**On the ionisation energy, surface energy and band gap of films with (001) faces that contain selenium**

We calculated the ionisation energy, surface energy and band gap of 8 films with (001) faces that contain selenium with PBE in GPAW. The table reports the results.

| crystal | crystal structure | film | ionisation energy (eV) | surface energy (J/m²) | band gap (eV) |
|---|---|---|---|---|---|
| SnSe(001) | rock salt | 9.1 Å | 4.2 | 0.214 | 0.3 |
| CdSe2(001) | Pa-3 | 10.1 Å | 5.0 | 0.188 | 0.6 |
| SnSe2(001) | Fd-3m | 5.5 Å | 5.5 | 0.212 | 0.7 |
| PbSe(001) | rock salt | 9.3 Å | 4.5 | 0.221 | 0.8 |
| BaAg2SnSe4(001) | I222 | 8.6 Å | 5.1 | 0.192 | 1.0 |
| NaBiSe2(001) | Fd-3m | 12.1 Å | 4.9 | 0.211 | 1.5 |
| BiSeCl(001) | Pnma | 7.8 Å | 6.0 | 0.071 | 1.8 |
| BaSe(001) | rock salt | 16.7 Å | 4.2 | 0.285 | 1.9 |

- Where the surface energy is higher, the ionisation energy is usually lower.
- SnSe2(001) and CdSe2(001) form an exception. The surface energy of SnSe2(001) (0.212 J/m²) is higher than that of CdSe2(001) (0.188 J/m²). Even so, the ionisation energy of SnSe2(001) (5.5 eV) is higher than that of CdSe2(001) (5.0 eV).
- SnSe(001) and SnSe2(001) have nearly the same surface energy, 0.214 J/m² and 0.212 J/m². Their ionisation energies differ clearly, at 4.2 eV and 5.5 eV.
- Of all crystals in the table, BaSe(001) has the highest surface energy, at 0.285 J/m². The lowest surface energy belongs to BiSeCl(001), at 0.071 J/m².